Values of mean nearest-neighbour distance, bulk modulus, basal-plane product of resistivity and mean free path and lattice parameter c for 6 crystals with the hcp structure. They were calculated in GPAW with PBE.

\begin{tabular}{lrrrr}
\hline
crystal & mean nearest-neighbour distance (Å) & bulk modulus (GPa) & basal-plane product of resistivity and mean free path (×10⁻¹⁶ Ω m²) & c (Å) \\
\hline
Tl & 3.452 & 27.13 & 13.5 & 5.50 \\
Mg & 3.159 & 36.92 & 9.7 & 5.12 \\
Ag & 2.931 & 91.15 & 8.3 & 4.78 \\
Zr & 3.183 & 94.41 & 16.1 & 5.17 \\
Hf & 3.139 & 108.82 & 15.1 & 5.07 \\
Ir & 2.733 & 347.18 & 5.0 & 4.46 \\
\hline
\end{tabular}

The basal-plane product of resistivity and mean free path follows the lattice parameter c in most cases. A larger lattice parameter c tends to mean a larger basal-plane product of resistivity and mean free path. Tl goes against this: its lattice parameter c is larger than that of Zr (5.50 Å against 5.17 Å), yet its basal-plane product of resistivity and mean free path is smaller (13.5 ×10⁻¹⁶ Ω m² against 16.1 ×10⁻¹⁶ Ω m²). The largest basal-plane product of resistivity and mean free path is that of Zr, at 16.1 ×10⁻¹⁶ Ω m². The smallest basal-plane product of resistivity and mean free path is that of Ir, at 5.0 ×10⁻¹⁶ Ω m².